Calculated mean nearest-neighbour distance and effective electron mass are given for 13 crystals that contain tin. The calculations were done with PBE in VASP. The column of mean atomic mass comes from the formula, not from the calculations.

```
crystal	mean nearest-neighbour distance (Å)	mean atomic mass (u)	electron mass (mₑ)
SiGeSnN4 (Pm)	1.84	39.4	0.27
Ge3SnTe2Se2 (Pm)	2.77	93.7	0.25
Hf2Sn3O10 (R-3m)	2.20	58.2	0.31
LiSn2SbO6 (R3)	2.09	46.2	1.75
Hf2GeSnO8 (Immm)	2.00	56.4	0.32
BaCdSn2O6 (R3)	2.17	58.3	0.21
HfSn3F10 (Pmmm)	2.33	51.8	0.43
Si3SnO8 (Fmm2)	1.64	27.6	0.83
CsRbSnI4Br2 (Cm)	3.01	111.6	0.44
Si2Ge3SnN8 (Pm)	1.81	36.1	0.30
BaHf2SnO6 (Pmm2)	2.17	70.9	0.97
Cd4SiSnO8 (F-43m)	1.97	51.7	0.18
SrSn2PbO6 (P4mm)	2.18	62.8	0.22
```

Crystals with a higher mean atomic mass mostly have a larger mean nearest-neighbour distance as well. This is a tendency, not a strict rule. One exception is BaHf2SnO6 compared with HfSn3F10: BaHf2SnO6 has the higher mean atomic mass of the two (70.9 u against 51.8 u), yet its mean nearest-neighbour distance is smaller (2.17 Å against 2.33 Å). At the top of the range in mean nearest-neighbour distance stands CsRbSnI4Br2, with 3.01 Å. At the bottom stands Si3SnO8, with 1.64 Å. Calculations of this kind do not show whether all of these crystals can be made. Some of them exist only on paper.